### Computed Young's modulus and basal-plane phonon-limited resistivity at 300 K for crystals that contain tantalum

The Young's modulus and basal-plane phonon-limited resistivity at 300 K of 12 crystals that contain tantalum are listed in the table below. All values were calculated with PBEsol in the unnamed code.

```
crystal,Young's modulus (GPa),basal-plane phonon-limited resistivity at 300 K (μΩ cm)
Ta3W2N5 (P-6m2),510.1,89
HfTaC2 (P-3m1),420.6,36
Ta2Al3Pt (P6_3/mmc),286.7,31
Zr2Ta2VN5 (P-6m2),466.7,26
TiTa2N (P4/nmm),196.7,22
TaW2N3 (P-62m),516.1,21
Ti2TaAl5 (P4/mmm),203.0,18
TaAlNiCu (P4mm),180.1,17
Ti2TaC2N (P-3m1),519.4,15
TaNbAg2 (P4/mmm),111.3,13
TaRe2 (CdI2 type),371.9,13
TaNb2CN2 (P-6m2),511.2,13
```

The Young's modulus is highest for Ti2TaC2N (519.4 GPa) and lowest for TaNbAg2 (111.3 GPa). For the crystals considered here, basal-plane phonon-limited resistivity at 300 K and Young's modulus vary largely independently of each other. A mean Young's modulus of 453.4 GPa is obtained for the 6 crystals that contain nitrogen, and one of 262.3 GPa for the rest.